The maximum shift of a host atom and defect formation energy of point defects in crystals that contain carbon

The table lists the maximum shift of a host atom and defect formation energy of 9 point defects in crystals that contain carbon, calculated with MACE-MPA-0 in MACE 0.3.16.

<table>
<tr><th>crystal</th><th>crystal structure</th><th>defect</th><th>max. shift of a host atom (Å)</th><th>defect formation energy (eV)</th></tr>
<tr><td>MgCO3</td><td>R-3c</td><td>O vacancy, cell of 29 atoms</td><td>0.113</td><td>5.86</td></tr>
<tr><td>SiC</td><td>zinc blende</td><td>Si vacancy, cell of 53 atoms</td><td>0.158</td><td>5.56</td></tr>
<tr><td>Ta2WC3</td><td>Cmcm</td><td>W-on-Ta antisite (site 2 of 2), cell of 24 atoms</td><td>0.136</td><td>1.68</td></tr>
<tr><td>TiSiC2</td><td>P6_3mc</td><td>Si-on-C antisite (next to 3 Si and 1 Ti), cell of 32 atoms</td><td>0.748</td><td>1.40</td></tr>
<tr><td>V3Al2WC2</td><td>P3m1</td><td>V-on-Al antisite (next to 6 Al, 3 V and 3 W), cell of 32 atoms</td><td>0.040</td><td>0.88</td></tr>
<tr><td>TiNbC2</td><td>R-3m</td><td>Nb-on-Ti antisite, cell of 28 atoms</td><td>0.028</td><td>0.69</td></tr>
<tr><td>Hf4TaC5</td><td>I4/m</td><td>Ta-on-Hf antisite, cell of 30 atoms</td><td>0.041</td><td>0.60</td></tr>
<tr><td>ZrTaC2</td><td>P4/mmm</td><td>Ta-on-Zr antisite, cell of 32 atoms</td><td>0.049</td><td>0.31</td></tr>
<tr><td>Hf2CN</td><td>R-3m</td><td>N-on-C antisite, cell of 28 atoms</td><td>0.023</td><td>−1.70</td></tr>
</table>

Crystals with a higher defect formation energy tend to have a larger maximum shift of a host atom as well. A counterexample is the O vacancy in MgCO3, whose defect formation energy of 5.86 eV is higher than the 1.40 eV of the Si-on-C antisite in TiSiC2, while its maximum shift of a host atom, 0.113 Å, is smaller than the 0.748 Å found for the Si-on-C antisite in TiSiC2. Each defect is neutral, and its energy refers to exchange of atoms with the pure elements.